Crystals that contain aluminium: formation energy and maximum zone-centre phonon frequency without LO shift

Calculations with PBE in VASP give the formation energy and maximum zone-centre phonon frequency without LO shift of the 7 crystals that contain aluminium listed here.

| crystal | structure | formation energy (eV/atom) | max. phonon at Γ, no LO shift (cm⁻¹) |
|---|---|---|---|
| Al2CuAg | Imm2 | -0.064 | 312.89 |
| Al2In3Sb3As2 | Imm2 | -0.178 | 318.49 |
| AlNi2Ge | Heusler | -0.378 | 278.77 |
| LaAl3Hg | I4mm | -0.396 | 330.25 |
| NbAlFe2 | Heusler | -0.409 | 333.15 |
| Al2Ga3P5 | I-4m2 | -0.505 | 447.85 |
| YSc2AlN4 | P4/mmm | -1.543 | 768.13 |

Crystals with a higher formation energy tend to have a lower maximum zone-centre phonon frequency without LO shift. Al2CuAg and AlNi2Ge go against this tendency. The formation energy of Al2CuAg is higher (-0.064 eV/atom against -0.378 eV/atom), while its maximum zone-centre phonon frequency without LO shift is higher: 312.89 cm⁻¹ against 278.77 cm⁻¹. The highest formation energy in the table belongs to Al2CuAg (-0.064 eV/atom), the lowest to YSc2AlN4 (-1.543 eV/atom).